This table collects 11 crystals of space group P3m1 together with their volume per atom and density. The values come from calculations with PBEsol, run in the unnamed plane-wave code. You do not need a calculation for the mean atomic mass: it comes straight from the formula.

| crystal | volume per atom (Å³) | density (g/cm³) | mean atomic mass (u) |
|---|---|---|---|
| Al2InAs3 | 24.52 | 4.4 | 66 |
| Sc2GaN3 | 12.45 | 4.5 | 34 |
| ZnCd2Se3 | 26.14 | 5.6 | 88 |
| Ge11Pb | 24.14 | 5.8 | 84 |
| TiSnS | 18.97 | 5.8 | 66 |
| Zn2SnO3 | 13.66 | 6.0 | 50 |
| AlIn4SbN6 | 15.09 | 6.3 | 58 |
| Ga2SbN | 17.99 | 6.4 | 69 |
| Cd4Hg2Se5S | 27.77 | 6.4 | 106 |
| NbMoCN | 10.45 | 8.5 | 54 |
| Ag2AuSn | 18.82 | 11.7 | 133 |

Crystals with a higher mean atomic mass mostly have a larger volume per atom as well. Here is one case that does not fit: the mean atomic mass is 133 u for Ag2AuSn and 66 u for Al2InAs3, while the volume per atom is 18.82 Å³ for Ag2AuSn and 24.52 Å³ for Al2InAs3, so Ag2AuSn has the smaller volume per atom of the two.